The 11 films with (110) faces in the table are listed with their work function and density of states near the Fermi level. These were obtained from calculations with optB88-vdW in SIESTA. The geometries come from an earlier relaxation with PBEsol.

```
crystal        crystal structure                    film  work function (eV)  DOS within 0.2 eV of the Fermi level (states/eV per atom)
HfTiSi4(110)                F222                   4.2 Å               3.509                                                       0.43
Hf4ZnAu(110)                   –  9 Å, Zn at the surface               3.550                                                       1.39
MgZrInRu(110)               P4mm                   9.3 Å               3.842                                                       0.72
TiVGe4(110)                 F222                   8.5 Å               4.013                                                       0.60
V2W3(110)                   C2/m                  12.3 Å               4.152                                                       0.81
TiNbRu2(110)             Heusler                   6.6 Å               4.345                                                       0.73
TiAlRu2(110)             Heusler                   6.4 Å               4.547                                                       0.66
Al2NiRh(110)              P4/mmm                   8.3 Å               4.705                                                       0.39
AlPd(110)              CsCl type                  12.9 Å               4.714                                                       0.33
CoPd(110)                   Pmmm                   8.5 Å               5.098                                                       0.99
FeNiPt2(110)                Pmmm                   6.5 Å               5.204                                                       1.07
```

The highest density of states near the Fermi level belongs to Hf4ZnAu(110) (1.39 states/eV per atom), the lowest density of states near the Fermi level to AlPd(110) (0.33 states/eV per atom). Between the density of states near the Fermi level and the work function there is no clear relation in this data. Averaged over the 3 crystals that contain aluminium, the density of states near the Fermi level is 0.46 states/eV per atom. Averaged over the others, it is 0.84 states/eV per atom.